## Screening of crystals of three elements: elastic constant C11, bulk modulus and elastic constant C44

Calculations with MACE-MPA-0 in MACE provided the elastic constant C11, bulk modulus and elastic constant C44 of 14 crystals of three elements, which are presented in the following table.

\begin{tabular}{lrrr}
\hline
crystal & C11 (GPa) & bulk modulus (GPa) & C44 (GPa) \\
\hline
RbLi2Sb (Heusler) & 55.2 & 26.9 & 4.03 \\
Mg2SeS (P3m1) & 74.8 & 48.9 & 17.42 \\
AgAuPb2 (Heusler) & 53.1 & 50.5 & 8.02 \\
In4As3P (R3m) & 93.0 & 56.5 & 19.23 \\
Zn4P2S (P4/mmm) & 106.7 & 65.8 & 25.23 \\
CeGd2O3 (I-4m2) & 106.8 & 74.1 & 28.17 \\
SrAgO2 (P4/mmm) & 214.2 & 82.0 & 18.90 \\
Al6Cu2Ru (I4/mmm) & 147.1 & 97.8 & 51.67 \\
Al6P2C3 (R-3m) & 171.3 & 123.7 & 36.66 \\
Zn12WMo (R-3m) & 224.8 & 130.5 & 55.51 \\
NbAl2Co (I-4m2) & 182.7 & 144.7 & 47.38 \\
LaZrN2 (R-3m) & 327.7 & 186.0 & 112.16 \\
Zr2V3N5 (R-3m) & 355.2 & 245.1 & 123.70 \\
Hf3InN4 (Pm-3m) & 444.2 & 264.3 & 87.69 \\
\hline
\end{tabular}

For most pairs of crystals in the table, the one with the higher bulk modulus also has the higher elastic constant C44. One departure from the trend concerns SrAgO2 and Zn4P2S. With 82.0 GPa against 65.8 GPa, SrAgO2 has the higher bulk modulus, but its elastic constant C44 (18.90 GPa) is lower than that of Zn4P2S (25.23 GPa).

Among the crystals in the table, Zr2V3N5 has the highest elastic constant C44, at 123.70 GPa, and RbLi2Sb has the lowest elastic constant C44, at 4.03 GPa. The 3 crystals that contain nitrogen have a mean elastic constant C44 of 107.85 GPa, compared with 28.38 GPa for the remaining ones.